Calculated density of states near the Fermi level and work function for films that contain niobium

Below are density of states near the Fermi level and work function of 8 films that contain niobium. All values were calculated with PBE in CP2K 2026.2. Geometries come from an earlier relaxation with PBEsol.

```
crystal         crystal structure    film  DOS within 0.2 eV of the Fermi level (states/eV per atom)  work function (eV)
TaNb2N3(010)                   Cm   8.8 Å                                                       0.52                 4.2
ZrNb(001)                  P2_1/m  22.6 Å                                                       1.36                 3.4
TiNbAlC(11-20)              P-3m1   6.1 Å                                                       0.70                 3.3
Nb2C(100)                    Pnma  10.9 Å                                                       0.69                 3.3
NbVS4(100)                   Cmmm  16.4 Å                                                       0.72                 5.2
TiNbO4(010)                  Cmmm  13.5 Å                                                       0.55                 4.6
NbO(110)                    Pm-3m  10.9 Å                                                       0.55                 3.2
TaNbC2(010)                  R-3m   4.7 Å                                                       0.57                 4.2
```

Density of states near the Fermi level and work function are not clearly related here. Work function is largest for NbVS4(100) (5.2 eV) and smallest for NbO(110) (3.2 eV).